Calculated density, volume per atom, formation energy and minimum direct gap for crystals of space group I4/mmm

The table gives calculated density, volume per atom, formation energy and minimum direct gap for 13 crystals of space group I4/mmm. The calculations were done in SIESTA at the LDA level.

| crystal | density (g/cm³) | volume per atom (Å³) | formation energy (eV/atom) | minimum direct gap (eV) |
|---|---|---|---|---|
| K2MgF4 | 3.0 | 13.893 | −3.51 | 6.90 |
| Y2SeO2 | 5.7 | 16.748 | −3.46 | 2.46 |
| CsBrF | 4.7 | 27.430 | −2.30 | 2.45 |
| Mg3Ga2Cl2O5 | 4.0 | 12.685 | −2.17 | 2.25 |
| Ba3Sn2O7 | 7.0 | 15.090 | −2.73 | 2.16 |
| Li2MgNb2O7 | 4.2 | 11.139 | −2.81 | 1.96 |
| Cd3Br4F2 | 4.5 | 28.256 | −1.37 | 1.82 |
| Ba3SeO2 | 5.6 | 25.913 | −2.49 | 1.72 |
| Mg3Zn2S5 | 3.7 | 16.499 | −1.26 | 1.35 |
| SrCu2S2 | 5.5 | 16.744 | −1.11 | 0.90 |
| Nb2O5 | 3.4 | 18.537 | −2.82 | 0.85 |
| ZnPb4Se5 | 8.1 | 26.490 | −0.49 | 0.74 |
| K5Ba2Sb3 | 3.4 | 40.562 | −0.69 | 0.62 |

Looking at the density, the two ends are ZnPb4Se5 (8.1 g/cm³) and K2MgF4 (3.0 g/cm³). In this table we could not see any clear relation between the formation energy and the density. If we only looked at the formation energy, K2MgF4 and Y2SeO2 would seem alike (−3.51 eV/atom and −3.46 eV/atom), but the density separates them clearly (3.0 g/cm³ against 5.7 g/cm³).